### Results for crystals that contain copper, maximum atomic spin moments

For 12 crystals that contain copper, the maximum atomic spin moments were computed with PBE in VASP. The table shows them. Structure relaxation was done earlier, with PBEsol. The mean atomic masses are taken from the formulas and were not calculated.

| crystal | max. spin moment of an atom (μB) | mean atomic mass (u) |
|---|---|---|
| Mn3CuO4 (R-3m) | 4.08 | 36.54 |
| MnCu2SnS4 (I-42m) | 4.02 | 53.62 |
| TiCrCuTe4 (Ima2) | 2.88 | 96.26 |
| In2FeCu4Mo (R-3m) | 2.83 | 79.45 |
| MnAlCuSn (P4mm) | 2.58 | 66.04 |
| Cr2AlCuS6 (R3) | 2.45 | 38.69 |
| CoCuAg (P3m1) | 1.64 | 76.78 |
| CoCu4 (I4/m) | 1.42 | 62.62 |
| TiTaCo8Cu2 (R3m) | 0.96 | 68.95 |
| CdCu3SiSnO8 (R3m) | 0.59 | 41.27 |
| RbKCu2Br3Cl3 (Cm) | 0.39 | 59.77 |
| TiCu2Au (P4/mmm) | 0.36 | 92.98 |

The maximum atomic spin moment ranges from 0.36 μB for TiCu2Au to 4.08 μB for Mn3CuO4. The maximum atomic spin moment does not follow the mean atomic mass in any clear way in this set. For the 3 crystals that contain manganese, the maximum atomic spin moment averages 3.56 μB. The remaining crystals average 1.50 μB.